## Overview of point defects in crystals that contain germanium with calculated defect formation energy, density of states near the Fermi level and maximum shift of a host atom

We calculate the defect formation energy, density of states near the Fermi level and maximum shift of a host atom of 15 point defects in crystals that contain germanium with r2SCAN, using the unnamed code, and collect the values in the table below.

```
crystal,crystal structure,defect,defect formation energy (eV),DOS within 0.4 eV of the Fermi level (states/eV per atom),max. shift of a host atom (Å)
SiGe2Sn,Pmn2_1,"Ge interstitial, cell of 33 atoms",3.85,0.20,0.20
Ta4GeC3,P-43m,"Ge vacancy, cell of 63 atoms",1.92,0.42,0.09
WMoSi2Ge2,Amm2,"W-on-Mo antisite, cell of 36 atoms",0.59,0.15,0.01
Zr5TaGe4,P4/m,"Zr vacancy (4-fold site), cell of 29 atoms",2.97,0.54,0.17
Ti5Ge3N,P6_3/mcm,"O interstitial, cell of 37 atoms",-1.58,0.49,2.11
Pt8Si5Ge3,Pm,"Ge-on-Si antisite (site 2 of 4), cell of 32 atoms",0.42,0.25,0.10
Zr3Ti3SiGe2,P-62m,"Ti vacancy, cell of 26 atoms",3.19,0.78,0.16
GeSn2Te4,C2/m,"Ge vacancy, cell of 34 atoms",0.05,0.38,0.25
GeSn,Pmma,"Sn-on-Ge antisite, cell of 32 atoms",-0.23,0.07,0.14
Hf3Ge2,P4/mbm,"Hf vacancy (6-fold site), cell of 29 atoms",3.38,0.60,0.12
Ti8Si7Ge,Pmmm,"Ti vacancy (site 2 of 4), cell of 31 atoms",1.57,0.58,0.09
Si2Ge7Sn5,R3m,"Ge vacancy (site 4 of 7), cell of 41 atoms",1.30,0.18,0.92
Mo3Si5Ge,Fmm2,"Si vacancy (next to 3 Ge, 5 Mo and 2 Si), cell of 26 atoms",2.68,0.38,0.15
Si2Ge7Sn,R3m,"Sn vacancy, cell of 39 atoms",2.21,0.16,0.50
SiGe6Sn,P3m1,"Ge interstitial, cell of 33 atoms",3.21,0.12,1.89
```

We find no clear link between the density of states near the Fermi level and the defect formation energy in this set. The 3 crystals that contain titanium have a mean density of states near the Fermi level of 0.62 states/eV per atom, the others a mean of 0.29 states/eV per atom. The density of states near the Fermi level ranges from 0.07 states/eV per atom for the Sn-on-Ge antisite in GeSn to 0.78 states/eV per atom for the Ti vacancy in Zr3Ti3SiGe2.

The defects are neutral, and their energies refer to atoms exchanged with the pure elements.